The table lists the change in volume per atom and distance to the site's neighbours of 8 point defects in crystals that contain germanium, calculated with PET-OMAD-S in UPET 0.3.1.

| crystal | crystal structure | defect | change in volume (%) | mean distance to neighbours (Å) |
|---|---|---|---|---|
| ZnCu2GeTe4 | I-4 | In-doped, cell of 32 atoms | 2.01 | 2.799 |
| Ge | P4_32_12 | Si-doped, cell of 24 atoms | -0.51 | 2.433 |
| Si4Ge2C | Cm | 25% Ga | -0.24 | 2.394 |
| Si4GeSn3 | P3m1 | 16.7% In | -0.06 | 2.594 |
| Si2GeC | R3m | B-doped, cell of 28 atoms | 0.68 | 2.055 |
| Ge2TeS | Pm | 25% P | -2.02 | 2.459 |
| SiGe | Cm | As-doped, cell of 32 atoms | 0.19 | 2.450 |
| PdGe | Pnma | 6.25% Si | -0.49 | 2.601 |

The distance to the site's neighbours ranged from 2.055 Å for B-doped Si2GeC to 2.799 Å for In-doped ZnCu2GeTe4. Across the table, the distance to the site's neighbours gave no clear indication of the change in volume per atom. A close match in distance to the site's neighbours between Ge2TeS with 25% P and As-doped SiGe, 2.459 Å and 2.450 Å, did not carry over to the change in volume per atom, which was -2.02 % and 0.19 %. For the crystals that contain silicon, 4 in all, the mean distance to the site's neighbours came to 2.373 Å. The others averaged 2.573 Å.